Computed minimum optical phonon frequency and Poisson's ratio of crystals of space group C2/c

The table below lists 10 crystals of space group C2/c together with their minimum optical phonon frequency and Poisson's ratio, all of which were calculated with MACE-MPA-0 in MACE.

| crystal | min. optical phonon at Γ (cm⁻¹) | Poisson's ratio |
|---|---|---|
| In2CuSn2 | 29.64 | 0.39 |
| NbAg3O4 | 12.87 | 0.38 |
| Li2PbO2 | -130.01 | 0.36 |
| TaNbH2O6 | 33.37 | 0.35 |
| Cu2GeO2 | 39.57 | 0.32 |
| PtP2 | 101.85 | 0.27 |
| Zn3Sb2O8 | 34.25 | 0.26 |
| GeSnO3 | 42.76 | 0.26 |
| ZrSi2O6 | 98.79 | 0.26 |
| Fe4B3 | 131.56 | 0.24 |

Crystals with a higher Poisson's ratio tend to have a lower minimum optical phonon frequency, although this is a tendency rather than a strict rule. A counterexample is provided by In2CuSn2, whose Poisson's ratio of 0.39 is higher than the 0.36 of Li2PbO2, while its minimum optical phonon frequency (29.64 cm⁻¹) is nevertheless higher than the -130.01 cm⁻¹ of Li2PbO2. PtP2 and Zn3Sb2O8 also do not follow the pattern, since PtP2 has the higher Poisson's ratio of the two, 0.27 to 0.26, while its minimum optical phonon frequency of 101.85 cm⁻¹ is higher than the 34.25 cm⁻¹ of Zn3Sb2O8. In2CuSn2 stands out with a Poisson's ratio of 0.39, the highest in the table, while the Poisson's ratio of Fe4B3, at 0.24, is the lowest. Where a frequency in the table is negative, it should be read as an imaginary frequency. Such a mode tells us that the structure, as given here, is not stable.